### Values of elastic constant C11 and elastic constant C13 for a set of crystals of space group P-6m2

This table lists the elastic constant C11 and elastic constant C13 of 13 crystals of space group P-6m2. All values were calculated with PET-OMat-S in UPET 0.3.1.

```
crystal	C11 (GPa)	C13 (GPa)
MnFe2Pt	466	240.8
VBC	624	188.2
Ti2MoSiC2	347	147.7
HfNbC2	405	104.4
ScTaSbP	140	92.4
Cr2W3N5	460	91.9
MgGeN2	185	74.4
Ni7Sn4	226	65.3
ScZrInC	189	42.1
Y2MgC2	126	31.4
Fe2PI	93	29.1
K3In3Bi2	18	10.9
Li6CS	63	4.4
```

There is a trend here. As the elastic constant C11 goes up, the elastic constant C13 tends to go up too. Expect some exceptions. Here is a case that breaks the rule. Ni7Sn4 has an elastic constant C11 of 226 GPa, ScTaSbP one of 140 GPa. So the elastic constant C11 is higher for Ni7Sn4. Its elastic constant C13 is 65.3 GPa, though, and that is lower than 92.4 GPa for ScTaSbP. Take MnFe2Pt and Cr2W3N5. By elastic constant C11 they are almost twins, at 466 GPa and 460 GPa. By elastic constant C13 they differ clearly, at 240.8 GPa and 91.9 GPa. In this set, MnFe2Pt has the highest elastic constant C13: 240.8 GPa. Li6CS lies at the other end, with 4.4 GPa. A word of caution. These calculations do not show whether a crystal can be made. Some of the crystals here exist only on paper.